Listed here are the surface energy and density of states near the Fermi level of 10 films with (001) faces. All values were obtained from PBEsol calculations run in SIESTA.

```
crystal        crystal structure    film  surface energy (J/m²)  DOS within 0.2 eV of the Fermi level (states/eV per atom)
Ni3Bi4(001)                 C2/m   5.4 Å                  0.449                                                      0.549
MoO2(001)               P4_2/mnm   7.9 Å                  1.414                                                      0.543
VC(001)                rock salt   8.2 Å                  1.615                                                      0.594
ZrN(001)               rock salt  20.5 Å                  1.671                                                      0.336
Ti2SiGe3(001)               P2/c   4.3 Å                  1.683                                                      0.692
Al3Ni2Rh(001)               C2/m  12.4 Å                  1.911                                                      0.521
Pd(001)                      fcc   5.8 Å                  1.988                                                      2.250
AlNiRu(001)                 Cmcm   7.5 Å                  2.475                                                      1.018
TiNiSi(001)                 Pnma  10.4 Å                  3.084                                                      0.826
Ni4Pd(001)                  C2/m   5.3 Å                  3.252                                                      1.898
```

The highest density of states near the Fermi level in the table is found for Pd(001) (2.250 states/eV per atom), and the lowest density of states near the Fermi level for ZrN(001) (0.336 states/eV per atom). Where a crystal has a higher density of states near the Fermi level than another, its surface energy is in most cases higher as well. A counterexample is given by Ni3Bi4(001) and ZrN(001). Although Ni3Bi4(001) has the higher density of states near the Fermi level (0.549 states/eV per atom against 0.336 states/eV per atom), a lower surface energy is obtained for it (0.449 J/m² against 1.671 J/m²).